Computed density of states near the Fermi level, surface energy and mean nearest-neighbour distance of selected films with (100) faces

Listed here are 10 films with (100) faces with their density of states near the Fermi level, surface energy and mean nearest-neighbour distance. The values were calculated with r2SCAN, using the unnamed code.

| crystal | crystal structure | film | DOS within 0.2 eV of the Fermi level (states/eV per atom) | surface energy (J/m²) | mean nearest-neighbour distance (Å) |
|---|---|---|---|---|---|
| NbW8(100) | I4/mmm | 9.5 Å | 0.7 | 4.287 | 2.651 |
| Ta2VC3(100) | Immm | 9.2 Å | 0.4 | 3.341 | 2.084 |
| VWN2(100) | Imm2 | 9.8 Å | 0.4 | 2.775 | 2.060 |
| Zr2TaGe2(100) | P4/mbm | 3.5 Å | 1.2 | 2.435 | 2.752 |
| TiAu4(100) | I4/m | 6.5 Å | 0.7 | 1.643 | 2.746 |
| CoCuGe2(100) | Pmn2_1 | 8.7 Å | 0.6 | 1.460 | 2.323 |
| Y2Ni2Ge(100) | Immm | 4.1 Å | 0.7 | 1.372 | 2.481 |
| YScSb(100) | P4/nmm | 10.7 Å | 1.1 | 1.235 | 3.065 |
| SrCu2Sb2(100) | P4/nmm | 4.5 Å | 0.4 | 0.589 | 2.670 |
| Ga3Sb2N(100) | I-4m2 | 7.8 Å | 0.1 | 0.208 | 2.284 |

No crystal in the table exceeds the surface energy of NbW8(100), which is 4.287 J/m², and none falls below that of Ga3Sb2N(100), which is 0.208 J/m². Sorting the crystals by mean nearest-neighbour distance leaves the surface energy without any clear pattern. Close agreement in mean nearest-neighbour distance between NbW8(100) and SrCu2Sb2(100) (2.651 Å against 2.670 Å) is not matched in surface energy, where the values are 4.287 J/m² and 0.589 J/m².